Calculated distance to the site's neighbours and change in volume per atom for point defects in crystals that contain tungsten

Each row of the table is one of 11 point defects in crystals that contain tungsten. The columns hold distance to the site's neighbours and change in volume per atom, and these were computed in the chgnet package with CHGNet 0.3.0.

\begin{tabular}{lrrrr}
\hline
crystal & crystal structure & defect & mean distance to neighbours (Å) & change in volume (\%) \\
\hline
ZnWO4 & F-43m & 25\% V & 1.7289 & -2.0 \\
WO3 & P-42\_1m & 4.17\% N & 1.7861 & 0.6 \\
WB2 & P6\_3/mmc & Ga-doped, cell of 48 atoms & 1.9619 & 3.0 \\
HfWO4 & Cmmm & Cr-doped, cell of 24 atoms & 2.0557 & -2.6 \\
W3MoO12 & Pmm2 & F-doped, cell of 32 atoms & 2.0579 & 0.6 \\
WC & WC type & 25\% Mo & 2.2164 & -0.5 \\
LiNbWO6 & R3 & Na-doped, cell of 36 atoms & 2.4309 & 2.9 \\
WMoPb2O8 & I-4 & In-doped, cell of 24 atoms & 2.4549 & -5.9 \\
TaWMo2P4 & Pmm2 & 12.5\% As, −0.8\% biaxial strain in the (001) plane & 2.5205 & 1.4 \\
W & bcc & 6.25\% Co & 2.7123 & -1.2 \\
NbAl10W & P312 & 10\% Cd & 2.9194 & 4.5 \\
\hline
\end{tabular}

The largest change in volume per atom in this set belongs to NbAl10W with 10% Cd, and the smallest change in volume per atom belongs to In-doped WMoPb2O8. Their values are 4.5 % and -5.9 %. Put the change in volume per atom column next to the distance to the site's neighbours column and no pattern appears. In this set there is no clear link between them.